The maximum atomic spin moment and lattice parameter a of crystals of space group I-42m that contain sulfur

For 13 crystals of space group I-42m that contain sulfur, we calculated the maximum atomic spin moment and lattice parameter a with PBEsol, using VASP. The results are collected in the table that follows.

```
crystal,max. spin moment of an atom (μB),a (Å)
CoCu2SnS4,1.84,5.3422
CoCu2GeS4,1.85,5.1933
CoCu2SiS4,1.92,5.1127
MnCu2PtS4,2.02,5.2381
FeCu2SnS4,2.97,5.3835
FeCu2GeS4,2.98,5.2437
MnCu2PbS4,3.13,5.5668
Na2FeSnS4,3.17,7.7328
TiMnCu2S4,3.99,5.3206
HfMnCu2S4,4.03,5.4047
MnAu2GeS4,4.06,5.4675
MnAg2SnS4,4.09,5.5629
MnAg2GeS4,4.17,6.9478
```

As a rule of thumb, the lattice parameter a follows the maximum atomic spin moment here. A crystal whose maximum atomic spin moment is larger mostly has a lattice parameter a that is larger. Compare MnCu2PtS4 and CoCu2SnS4: the maximum atomic spin moment is larger for MnCu2PtS4 (2.02 μB, against 1.84 μB), while the lattice parameter a is smaller (5.2381 Å, against 5.3422 Å).